Crystals that contain phosphorus: density and volume per atom

For this exercise I calculated the density and volume per atom of 10 crystals that contain phosphorus with PBEsol, running SIESTA 5.4.2, and collected the results in the table below. Only the mean atomic mass is not a calculated result here. The formula determines it.

| crystal | structure | density (g/cm³) | mean atomic mass (u) | volume per atom (Å³) |
|---|---|---|---|---|
| In4As3P | Pmm2 | 5.33 | 89.4 | 27.851 |
| LiCu4Bi2P | P4/mmm | 7.16 | 88.8 | 20.597 |
| Al2Ga3Sb2As2P | Cm | 4.60 | 68.7 | 24.814 |
| CdGeP2 | P-4m2 | 4.54 | 61.7 | 22.569 |
| BiPO4 | Cmmm | 7.09 | 50.7 | 11.857 |
| SiGe5P8 | Pm | 3.34 | 45.6 | 22.669 |
| Ga4PN3 | P-43m | 5.38 | 44.0 | 13.572 |
| Ni4P3S5 | R3 | 4.94 | 40.7 | 13.677 |
| Li6BiP | P-6m2 | 3.28 | 35.2 | 17.798 |
| NbPO5 | P4/nmm | 4.02 | 29.1 | 12.020 |

The largest volume per atom in the table belongs to In4As3P (27.851 Å³), the smallest to BiPO4 (11.857 Å³). As a rule, where the volume per atom is larger, the mean atomic mass is higher too. There are exceptions, such as Li6BiP and BiPO4: Li6BiP has the larger volume per atom (17.798 Å³ against 11.857 Å³), yet its mean atomic mass is lower (35.2 u against 50.7 u). Another pair that breaks the pattern is SiGe5P8 and LiCu4Bi2P. Of the two, SiGe5P8 has the larger volume per atom (22.669 Å³ against 20.597 Å³), but its mean atomic mass of 45.6 u is lower than the 88.8 u found for LiCu4Bi2P.